The table below lists the volume per atom and density of states near the Fermi level of 12 crystals of two elements, all calculated with PBEsol in GPAW 26.7.0.

<table>
<tr><th>crystal</th><th>volume per atom (Å³)</th><th>DOS within 0.2 eV of the Fermi level (states/eV per atom)</th></tr>
<tr><td>NbAs2 (I4/mmm)</td><td>16.31</td><td>0.465</td></tr>
<tr><td>AlCu4 (I4/m)</td><td>11.95</td><td>0.294</td></tr>
<tr><td>IrRu (R-3m)</td><td>13.68</td><td>0.887</td></tr>
<tr><td>LaNi2 (P6/mmm)</td><td>18.47</td><td>1.108</td></tr>
<tr><td>Zn5In3 (P3m1)</td><td>18.88</td><td>0.375</td></tr>
<tr><td>HfNi (Cmcm)</td><td>15.75</td><td>0.639</td></tr>
<tr><td>ZnAl (Cm)</td><td>15.31</td><td>0.308</td></tr>
<tr><td>IrMo3 (Pmm2)</td><td>14.98</td><td>1.042</td></tr>
<tr><td>Hg3P2 (Pn-3m)</td><td>24.35</td><td>0.378</td></tr>
<tr><td>Ir2P (antifluorite)</td><td>14.16</td><td>0.312</td></tr>
<tr><td>PtGe (P-6m2)</td><td>18.21</td><td>0.198</td></tr>
<tr><td>NiS3 (Pmmm)</td><td>13.84</td><td>0.487</td></tr>
</table>

The density of states near the Fermi level spans from 0.198 states/eV per atom for PtGe up to 1.108 states/eV per atom for LaNi2. In this table the volume per atom and the density of states near the Fermi level show no clear relation to each other. For the 3 crystals that contain iridium, the mean density of states near the Fermi level is 0.747 states/eV per atom. The rest of the table averages 0.472 states/eV per atom.